## Mean nearest-neighbour distance, Young's modulus and elastic constant C12 for a set of crystals that contain niobium

For 12 crystals that contain niobium, the mean nearest-neighbour distance, Young's modulus and elastic constant C12 were calculated with MACE-MPA-0 using MACE. The results are collected in the following table.

```
crystal             mean nearest-neighbour distance (Å)  Young's modulus (GPa)  C12 (GPa)
NaLiNbSbS6 (R3)                                    2.49                     28      35.63
NbC (zinc blende)                                  2.09                     95     112.82
HfNb3N4 (Pm-3m)                                    2.24                    198     176.88
Nb6AlPt (Pm-3)                                     2.66                    212     108.45
Na2TaNbO6 (Fm-3m)                                  2.16                    253      76.89
ScNbO2 (R-3m)                                      2.20                    257     204.47
NbRu3 (Cu3Au type)                                 2.77                    260     200.20
HfTiNbN3 (I4mm)                                    2.16                    290     255.01
Nb4MoCN4 (P3m1)                                    2.21                    361     267.92
NbMo7N8 (P3m1)                                     2.17                    398     245.05
Ti2Nb2MoC5 (R-3m)                                  2.20                    446     166.64
TiNbMo2N4 (P3m1)                                   2.15                    463     249.82
```

On the whole, the elastic constant C12 is higher where the Young's modulus is higher, though the tendency is not strict. Comparing Ti2Nb2MoC5 with ScNbO2 gives a counterexample. The Young's modulus is higher for Ti2Nb2MoC5 (446 GPa against 257 GPa), while the elastic constant C12 is lower (166.64 GPa against 204.47 GPa). Likewise, Na2TaNbO6 does not follow the tendency when set beside NbC. Its Young's modulus is higher (253 GPa against 95 GPa for NbC), and yet its elastic constant C12 (76.89 GPa) is lower than that of NbC (112.82 GPa).